# Results for crystals of space group P2/m that contain oxygen: lattice parameter b, lattice parameter a and density

Using VASP 6.6.1 with LDA, we obtained the lattice parameter b, lattice parameter a and density of 16 crystals of space group P2/m that contain oxygen, listed in the table below.

| crystal | b (Å) | a (Å) | density (g/cm³) |
|---|---|---|---|
| Mg4CdCuO6 | 2.962 | 5.26 | 5.24 |
| AlInCu2O4 | 3.030 | 5.36 | 6.05 |
| ZrHf3O8 | 3.192 | 4.79 | 8.56 |
| ZrGe3O8 | 2.961 | 4.49 | 6.03 |
| HfTi3O8 | 2.999 | 4.60 | 5.88 |
| Mg4ZnCdO6 | 3.009 | 5.23 | 5.28 |
| Mg4CdNiO6 | 3.000 | 5.19 | 5.26 |
| HfNbV2O8 | 3.010 | 4.61 | 6.49 |
| ScInCu2O4 | 3.225 | 5.60 | 5.69 |
| LaYCu2O4 | 3.631 | 5.95 | 5.45 |
| TiIr3O8 | 3.108 | 4.48 | 10.01 |
| ZrSi3O8 | 2.800 | 4.31 | 4.74 |
| HfSi3O8 | 2.797 | 4.30 | 6.16 |
| Mg4CdHgO6 | 3.056 | 5.29 | 6.72 |
| GaInCu2O4 | 3.101 | 5.41 | 6.55 |
| Si3GeO8 | 2.729 | 4.22 | 4.85 |

As the lattice parameter a grows, the lattice parameter b tends to grow with it, though not in every case. An exception appears between Mg4CdCuO6 (lattice parameter a 5.26 Å, lattice parameter b 2.962 Å) and TiIr3O8 (lattice parameter a 4.48 Å, lattice parameter b 3.108 Å). The lattice parameter a is larger for Mg4CdCuO6, but its lattice parameter b is smaller. The lattice parameter a is largest for LaYCu2O4 at 5.95 Å and smallest for Si3GeO8 at 4.22 Å.